Below are 6 films with (10-10) faces. Their electron affinity, ionisation energy and band gap come from PBE calculations carried out in GPAW with local orbitals. Before these calculations, the crystal structures had been relaxed with PBEsol.

\begin{tabular}{lrrrrr}
\hline
crystal & crystal structure & film & electron affinity (eV) & ionisation energy (eV) & band gap (eV) \\
\hline
Ga2SbP(10-10) & – & 8 Å, P at the surface & 4.530 & 5.2 & 0.692 \\
Ga2SbAs(10-10) & – & 8 Å, As at the surface & 4.227 & 5.0 & 0.780 \\
GaN(10-10) & wurtzite & 11.0 Å & 4.046 & 5.7 & 1.680 \\
ScInN2(10-10) & R-3m & 3.8 Å & 3.946 & 4.4 & 0.443 \\
GaSb(10-10) & – & 8 Å, Sb at the surface & 3.807 & 4.4 & 0.580 \\
BN(10-10) & wurtzite & 6.6 Å & 1.125 & 5.7 & 4.541 \\
\hline
\end{tabular}

Comparing any two crystals, the one with the larger band gap usually has the higher ionisation energy too. For Ga2SbAs(10-10) and Ga2SbP(10-10), the band gap is 0.780 eV and 0.692 eV, and the ionisation energy is 5.0 eV and 5.2 eV. Here the crystal with the larger band gap has the lower ionisation energy, against the tendency.